## A table of point defects in crystals that contain aluminium with their change in volume per atom, maximum gap near the Fermi level and distance to the site's neighbours

Below are 9 point defects in crystals that contain aluminium. Their change in volume per atom, maximum gap near the Fermi level and distance to the site's neighbours come from PBEsol calculations carried out in VASP.

| crystal | crystal structure | defect | change in volume (%) | max. gap near the Fermi level (eV) | mean distance to neighbours (Å) |
|---|---|---|---|---|---|
| Al2O3 | C2/m | Mg-doped, cell of 30 atoms | 1.913 | 4.57 | 2.057 |
| Al4CO4 | Cmc2_1 | F-doped, cell of 36 atoms | 1.056 | 3.42 | 2.014 |
| ZnAl2O4 | Cmcm | In-doped, cell of 42 atoms | 2.961 | 3.00 | 2.255 |
| Al3InO6 | R3 | Er-doped, cell of 40 atoms | 0.370 | 2.03 | 2.244 |
| Ba2TaAlO6 | P4/mmm | Ge-doped, cell of 40 atoms | -0.084 | 1.34 | 1.963 |
| AlGaIn2O6 | Cm | Sn-doped, cell of 30 atoms | 0.662 | 1.13 | 2.016 |
| AlInP2 | P3m1 | 11.1% Pb | 1.072 | 0.55 | 2.655 |
| Al2In3As4P | R3m | Zn-doped, cell of 30 atoms | -0.397 | 0.43 | 2.475 |
| AlIn2Sb3 | Cm | 8.33% Ti | -0.691 | 0.29 | 2.712 |

The change in volume per atom and the maximum gap near the Fermi level tend to rise together: a larger change in volume per atom usually means a larger maximum gap near the Fermi level. The tendency does not hold for AlInP2 with 11.1% Pb and Er-doped Al3InO6. Although AlInP2 with 11.1% Pb has the larger change in volume per atom, 1.072 % compared with 0.370 %, its maximum gap near the Fermi level of 0.55 eV is smaller than the 2.03 eV of Er-doped Al3InO6. In-doped ZnAl2O4 has the largest change in volume per atom in the table, 2.961 %, and AlIn2Sb3 with 8.33% Ti the smallest, -0.691 %. Of the crystals listed, 5 contain indium. Their mean change in volume per atom is 0.203 %, compared with 1.462 % for the others.